## Calculated density and volume per atom of crystals of space group P-6m2

For 9 crystals of space group P-6m2 we compute the density and volume per atom with PBE+D3, using CP2K 2026.2, and collect the results in the table below. The mean atomic mass does not come from the calculations. It follows directly from the formula.

```
crystal,density (g/cm³),volume per atom (Å³),mean atomic mass (u)
ZnGeN2,5.12,13.5,41.5
GaInS2,4.27,24.2,62.2
SrCaO2,4.26,15.6,39.9
Al2AgSn2Sb,6.36,22.7,86.8
CdHgPF,6.91,21.8,90.7
InSe,5.34,30.2,96.9
CdHgSbF,6.88,27.4,113.4
CdHgBiF,7.60,29.5,135.2
CdHgAsF,7.15,23.6,101.7
```

- Crystals with a higher density mostly have a higher mean atomic mass as well.
- One exception concerns ZnGeN2 and GaInS2: ZnGeN2 has the higher density, 5.12 g/cm³ compared with 4.27 g/cm³, but its mean atomic mass, 41.5 u, is lower than the 62.2 u of GaInS2.
- What makes GaInS2 less dense than ZnGeN2, in spite of its heavier atoms, is the volume per atom. It amounts to 24.2 Å³ for GaInS2 and to 13.5 Å³ for ZnGeN2.